The change in volume per atom, substitution energy and distance to the site's neighbours given here for 15 point defects in crystals that contain tantalum are computed values. They come from MACE-MPA-0 calculations carried out with MACE.

| crystal | crystal structure | defect | change in volume (%) | substitution energy (eV) | mean distance to neighbours (Å) |
|---|---|---|---|---|---|
| TaNbN | P31m | As-doped, cell of 27 atoms | 4.2 | 4.2 | 2.4170 |
| TaNb3P4 | C2 | Pb-doped, cell of 32 atoms | 2.8 | 4.2 | 2.7037 |
| TaNb2N3 | Cm | S-doped, cell of 36 atoms | 2.3 | 2.4 | 2.3645 |
| TaNb2AsP2 | Cm | Si-doped, cell of 36 atoms | 0.5 | 1.2 | 2.5821 |
| TaNbCo6 | Fm-3m | Mo-doped, cell of 32 atoms | −0.6 | 0.8 | 2.5474 |
| TaNbRu2 | P4/mmm | W-doped, cell of 32 atoms | −1.0 | 0.8 | 2.8055 |
| TaNb3C3 | R3m | W-doped, cell of 28 atoms | −0.7 | 0.7 | 2.1198 |
| TiTaNbSi6 | P2 | Ge-doped, cell of 36 atoms | 0.5 | 0.5 | 2.7121 |
| Ta4NbC4 | I4/m | B-doped, cell of 36 atoms | 0.6 | 0.3 | 2.2358 |
| Ta2Al5Ag | P4/mmm | Ga-doped, cell of 32 atoms | 0.0 | 0.2 | 2.8466 |
| Ti3Ta3Al2C4 | P3m1 | Hf-doped, cell of 48 atoms | 0.9 | 0.1 | 2.1993 |
| TiTaSi2Ge2 | C2 | Sc-doped, cell of 36 atoms | 0.6 | −0.2 | 2.9266 |
| TaSiC2 | P3m1 | P-doped, cell of 36 atoms | 1.6 | −0.6 | 2.3539 |
| TaRe2 | I4/mmm | Hf-doped, cell of 27 atoms | 1.2 | −1.0 | 2.7937 |
| Ba2LaTaCu2O8 | P4/mmm | Ga-doped, cell of 28 atoms | 0.5 | −2.6 | 1.9725 |

Within this set, the change in volume per atom does not follow the substitution energy in any evident way. Of all crystals listed, As-doped TaNbN has the largest change in volume per atom (4.2 %). W-doped TaNbRu2 has the smallest change in volume per atom (−1.0 %). The defect energies refer to neutral defects. Atoms are taken from or given to the pure elements.